We used SIESTA with WC to calculate the band gap, effective hole mass and effective electron mass of 6 crystals of space group P-3m1. The table shows the values. All structures were first relaxed with PBE. The mean atomic mass is not a calculated result. It follows from the formula.

```
crystal,band gap (eV),mean atomic mass (u),hole mass (mₑ),electron mass (mₑ)
Ba2SrZr3O9,3.0,52.00,1.216,0.487
LuScAl2O6,3.7,36.99,1.118,0.395
LuScGa2O6,2.3,45.54,1.118,0.330
La2YAl3O9,3.1,39.44,0.839,0.511
LaY2Al3O9,2.9,36.11,0.803,0.486
Ba2SrHf3O9,3.5,69.45,1.206,0.461
```

The mean atomic mass and the effective hole mass tend to rise together. An exception is La2YAl3O9. Its mean atomic mass is higher than that of LuScAl2O6 (39.44 u against 36.99 u), but its effective hole mass is smaller: 0.839 mₑ against 1.118 mₑ. Ba2SrZr3O9 has the largest effective hole mass, at 1.216 mₑ, and LaY2Al3O9 the smallest, at 0.803 mₑ. The mean effective hole mass is 0.920 mₑ over the 3 crystals that contain aluminium and 1.180 mₑ over the remaining ones. Some of these crystals exist only on paper. The calculations do not show whether all of them can be made.